For 11 crystals of four elements the table gives density, formation energy and density of states near the Fermi level. The numbers were calculated with PBE+D3(BJ), run in the unnamed plane-wave code.

\begin{tabular}{lrrr}
\hline
crystal & density (g/cm³) & formation energy (eV/atom) & DOS within 0.2 eV of the Fermi level (states/eV per atom) \\
\hline
Li2Ga2TeSe3 (R3m) & 4.8 & -0.383 & 0.512 \\
NbMoSe2S2 (Cm) & 6.0 & -0.929 & 0.532 \\
ScTaAs2Cl2 (P2/m) & 6.1 & -0.775 & 0.397 \\
VPtSe2S2 (C2/m) & 6.9 & -0.517 & 0.382 \\
InBiTe2S (R3m) & 7.1 & -0.311 & 0.239 \\
TiReTe2S2 (P-6m2) & 7.2 & -0.414 & 0.909 \\
NbPtSe2S2 (P3m1) & 7.3 & -0.470 & 0.624 \\
TiSnPbC (Pmm2) & 7.4 & 0.411 & 0.600 \\
TiPtTeSe3 (Cm) & 7.6 & -0.644 & 0.276 \\
ReWTeS3 (P3m1) & 8.8 & -0.529 & 0.348 \\
TaWTe2S2 (P-6m2) & 8.9 & -0.621 & 0.612 \\
\hline
\end{tabular}

There is no clear pattern between density of states near the Fermi level and density across these crystals. The density spans from Li2Ga2TeSe3, at 4.8 g/cm³, to TaWTe2S2, at 8.9 g/cm³.